This report covers 11 crystals that contain lithium. Their band gap and effective electron mass were obtained from PBE calculations carried out in GPAW and are given in the following table. The structures used here were relaxed beforehand with PBEsol. Unlike the other columns, the mean atomic mass was not calculated but derived from the formula.

```
crystal            mean atomic mass (u)  band gap (eV)  electron mass (mₑ)
LiIn2AuSe4 (I-4)                  93.68            0.4                0.06
LiCuBr2 (Pmn2_1)                  57.57            1.5                0.29
Li2AuAsO4 (P-42m)                 43.72            0.3                0.36
Li2WSnO6 (P4/m)                   41.24            2.1                0.37
Li2ZnCdF6 (R3)                    30.57            4.0                0.54
LiCuF2 (P6_3/mmc)                 27.12            0.7                0.87
LiAgH4N2 (Fdd2)                   18.36            2.8                0.87
NaLi2F3 (P2/m)                    15.64            7.7                0.73
Li8GeO6 (R-3)                     14.94            4.3                0.66
NaLi3C2O6 (C2/m)                  13.65            4.4                0.81
NaLi2AgH8N4 (C2)                  13.05            2.3                0.74
```

Crystals with a larger effective electron mass tend to have a lower mean atomic mass, although the relation is not strict. LiCuF2 and Li8GeO6 form an exception: the larger effective electron mass belongs to LiCuF2 (0.87 mₑ, compared with 0.66 mₑ), whereas its mean atomic mass (27.12 u) is higher than that of Li8GeO6 (14.94 u). The 3 crystals that contain sodium have a mean effective electron mass of 0.76 mₑ, compared with 0.50 mₑ for the others.

The band gaps reported here, calculated with PBE, are usually smaller than measured values.